Calculations with GLLB-SC in GPAW gave the effective electron mass and band gap of 9 single layers. The table below shows the results. The geometries come from an earlier relaxation with PBEsol.

```
crystal        electron mass (mₑ)  band gap (eV)
ZrMo2O8                       0.8          5.714
SbCl3                         0.8          4.585
CdPbBr4                       0.6          4.728
ZrHfS4                        0.5          2.212
Ga3Sb3Te2Se6S                 0.3          0.544
GaIn2Sb3Te9                   0.3          0.338
BiSb3S6                       0.2          1.496
BiSb3Se6                      0.1          1.217
BiSb3Te6                      0.1          1.396
```

Averaged over the 3 crystals that contain bismuth, the effective electron mass is 0.1 mₑ. Averaged over the others, it is 0.6 mₑ. Most crystals with a larger effective electron mass also show a larger band gap. GaIn2Sb3Te9 and BiSb3Te6 are an exception. GaIn2Sb3Te9 has the larger effective electron mass (0.3 mₑ against 0.1 mₑ). Yet its band gap is smaller, at 0.338 eV against 1.396 eV.